Here we collect the distance to the site's neighbours and change in volume per atom of 8 point defects in crystals that contain indium. Every value was calculated with PBEsol, using VASP.

| crystal | crystal structure | defect | mean distance to neighbours (Å) | change in volume (%) |
|---|---|---|---|---|
| Ga2InAs3 | Pmm2 | 8.33% C | 2.044 | -5.4 |
| Y3Al2InN6 | P31m | 5.56% O | 2.193 | 0.1 |
| Sc2AlIn2N5 | R3m | 25% Sn | 2.256 | 0.7 |
| V2InC | P6_3/mmc | 25% Cl, +1.5% biaxial strain in the (0001) plane | 2.513 | 5.4 |
| GaInCu2Se4 | I-4 | Mg-doped, cell of 32 atoms | 2.573 | 2.6 |
| GaInSb2 | R3m | Zn-doped, −1.5% biaxial strain in the (0001) plane, cell of 28 atoms | 2.627 | 0.0 |
| InSb | wurtzite | Al-doped, cell of 36 atoms | 2.699 | -1.0 |
| InHgPt | P4_2/mmc | 25% Au | 2.828 | 1.5 |

In this table, the change in volume per atom and the distance to the site's neighbours show no clear relation to each other. No crystal here goes above the distance to the site's neighbours of InHgPt with 25% Au, which is 2.828 Å, or below that of Ga2InAs3 with 8.33% C, which is 2.044 Å.